This table covers 13 crystals that contain boron. Listed are elastic constant C33, Grüneisen parameter and Debye temperature, calculated at the PBEsol level with Quantum ESPRESSO.

| crystal | structure | C33 (GPa) | Grüneisen parameter at 300 K | elastic Debye temperature (K) |
|---|---|---|---|---|
| BAsO4 | I-4 | 106.25 | 0.438 | 491 |
| BPSe4 | I-4 | 51.18 | 0.543 | 251 |
| AlBP2 | P-4m2 | 237.65 | 0.601 | 702 |
| GaBAs2 | P-4m2 | 181.27 | 0.843 | 446 |
| B3PN2 | I-4m2 | 567.26 | 0.885 | 1452 |
| B3AsN2 | I-4m2 | 520.70 | 0.990 | 1133 |
| AlBN2 | P-4m2 | 515.68 | 1.008 | 1193 |
| GaBN2 | P-4m2 | 504.33 | 1.029 | 934 |
| B2PN | P3m1 | 663.11 | 1.108 | 1240 |
| YB2C2 | P4/mbm | 228.59 | 1.208 | 834 |
| MgTi3B8 | P6/mmm | 436.77 | 1.284 | 1206 |
| AlB2 | P6/mmm | 397.48 | 1.633 | 1046 |
| LaRu3B2 | P6/mmm | 374.09 | 2.113 | 462 |

In most pairs of crystals, the one with the higher Debye temperature also has the higher elastic constant C33. YB2C2 and LaRu3B2 run against this tendency. YB2C2 has the higher Debye temperature, 834 K against 462 K, yet its elastic constant C33 is lower: 228.59 GPa against 374.09 GPa. Of the crystals, 5 contain nitrogen. Their elastic constant C33 averages 554.22 GPa, against 251.66 GPa for the remainder. B2PN has the highest elastic constant C33, 663.11 GPa, and BPSe4 the lowest, 51.18 GPa.